# Table of median optical transition energy, onset of strong absorption and refractive index at 193 nm for crystals that contain silver

Calculated values of median optical transition energy, onset of strong absorption and refractive index at 193 nm for 7 crystals that contain silver follow. Method: r2SCAN (shifted to the r2SCAN0 gap). Program: VASP 6.6.1. The formula, not the calculation, gives the mean atomic mass.

```
crystal,structure,median optical transition energy (eV),onset of absorption above 10 per μm (eV),mean atomic mass (u),refractive index at 193 nm
AlGaAg2Se4,I-4,7.1,3.901,78.5,2.8
AlAgSe2,I-42d,7.6,4.521,73.2,2.7
Ca2AgAu3Si2S8,P2,7.7,4.233,68.2,2.6
CaAgAuSiS4,C2,7.7,4.389,62.7,2.8
AgGaS2,I-42d,8.1,4.329,60.4,2.9
Ca2Ag3AuSi2S8,P2,7.7,4.352,57.1,2.8
CaAg2SiS4,I222,7.9,4.391,51.5,2.8
```

- Crystals with a higher median optical transition energy mostly have a lower mean atomic mass.
- AgGaS2 is an exception: its median optical transition energy is higher than that of Ca2Ag3AuSi2S8 (8.1 eV against 7.7 eV), yet its mean atomic mass is higher (60.4 u against 57.1 u).
- The median optical transition energy is highest for AgGaS2 and lowest for AlGaAg2Se4, at 8.1 eV and 7.1 eV.

Whether each of these crystals can be made is not settled by such calculations, and some are known only on paper.